The table lists the band gaps of 15 crystals of space group P3m1 that contain nitrogen, calculated with HSE06 in VASP. The geometries used here were relaxed with PBE beforehand. The mean atomic mass is not a calculated result but follows from the formula.

```
crystal    band gap (eV)  mean atomic mass (u)
AlBPN                2.1                 20.69
Al2GaBN4             4.6                 23.82
AlGaBN3              4.6                 24.92
YAlBN3               2.6                 28.12
Al3In2BN6            1.1                 33.79
Al2AsN               0.0                 35.72
ScGa2N3              3.0                 37.74
ScAlInN3             2.9                 38.13
InBPN                0.6                 42.65
B3Sb2N               0.0                 48.33
Y3GaN4               1.7                 49.06
ZnSnN2               0.0                 53.03
ZnIn6GeN8            0.6                 58.69
VInAsN               0.0                 63.67
HfPbSbN              0.0                130.36
```

Crystals with a higher mean atomic mass mostly have a smaller band gap. Not all crystals follow this. Y3GaN4 has a higher mean atomic mass than Al2AsN (49.06 u against 35.72 u) but a larger band gap (1.7 eV against 0.0 eV). Likewise, ScGa2N3 has a higher mean atomic mass than AlBPN (37.74 u against 20.69 u), yet its band gap is larger, at 3.0 eV against 2.1 eV. Of the crystals, 4 contain gallium. Their mean band gap is 3.5 eV, against 0.9 eV for the others.